The table lists the band gap, effective hole mass and effective electron mass of 11 crystals that contain gallium. All values were calculated with r2SCAN in VASP 6.6.1. All calculations start from structures that had been relaxed with PBE.

| crystal | band gap (eV) | hole mass (mₑ) | electron mass (mₑ) |
|---|---|---|---|
| AlGaWO6 (P-42_1m) | 1.784 | 1.718 | 0.78 |
| Y2GaInO6 (P-6m2) | 2.679 | 1.234 | 0.40 |
| ScGaN2 (Cm) | 2.900 | 1.711 | 0.36 |
| AlGaO3 (R3c) | 4.330 | 1.500 | 0.34 |
| Al10GaBN12 (P1) | 4.228 | 0.714 | 0.33 |
| Al4Ga4P7N (Cm) | 0.548 | 0.296 | 0.22 |
| AlGaSbP (Pmm2) | 0.500 | 0.189 | 0.16 |
| AlGa4P4N (Cm) | 0.752 | 0.373 | 0.15 |
| Al2Ga5As5P2 (R3m) | 1.094 | 0.185 | 0.09 |
| Al2Ga2SbAs3 (Pm) | 0.602 | 0.136 | 0.08 |
| Al2Ga2Sb3As (Pm) | 0.431 | 0.113 | 0.07 |

The effective electron mass ranges from 0.07 mₑ for Al2Ga2Sb3As to 0.78 mₑ for AlGaWO6. The data show a tendency for the effective hole mass and the effective electron mass to move together. A crystal with a larger effective hole mass mostly has a larger effective electron mass. The trend does not hold for ScGaN2 relative to Y2GaInO6. The effective hole mass is larger for ScGaN2 (1.711 mₑ) than for Y2GaInO6 (1.234 mₑ). The effective electron mass of ScGaN2 (0.36 mₑ) is nonetheless smaller than that of Y2GaInO6 (0.40 mₑ). A mean effective electron mass of 0.51 mₑ is found for the 3 crystals that contain oxygen. The other crystals give a mean of 0.18 mₑ. With 1.718 mₑ and 1.711 mₑ, the effective hole masses of AlGaWO6 and ScGaN2 are close. Their effective electron masses of 0.78 mₑ and 0.36 mₑ are not.